**Calculated values of electron affinity and minimum direct gap: films with (110) faces**

This entry collects electron affinity and minimum direct gap for 10 films with (110) faces. The values come from PBE+D3(BJ) calculations carried out in CP2K. All structures used here had previously been relaxed with PBEsol.

\begin{tabular}{lrrrr}
\hline
crystal & crystal structure & film & electron affinity (eV) & minimum direct gap (eV) \\
\hline
Rb4HCl3(110) & P4/mmm & 9.7 Å & 0.85 & 3.281 \\
GaP(110) & zinc blende & 17.3 Å & 4.25 & 1.719 \\
BAs(110) & zinc blende & 21.9 Å & 4.70 & 1.513 \\
BP(110) & zinc blende & 8.0 Å & 5.13 & 1.206 \\
Ga2InAs3(110) & Cmc2\_1 & 12.0 Å & 3.99 & 0.963 \\
GaInP2(110) & Pmn2\_1 & 7.1 Å & 3.38 & 1.094 \\
LiZnN(110) & half-Heusler & 5.2 Å & 3.31 & 0.739 \\
GaCuSe2(110) & I-42d & 7.9 Å & 3.86 & 1.185 \\
AgGaS2(110) & I-42d & 6.0 Å & 4.14 & 1.896 \\
Mg3ZnO4(110) & P4/mmm & 8.5 Å & 2.43 & 2.810 \\
\hline
\end{tabular}

The minimum direct gap is largest for Rb4HCl3(110), at 3.281 eV, and smallest for LiZnN(110), at 0.739 eV. Within this set, the electron affinity and the minimum direct gap vary largely independently of each other.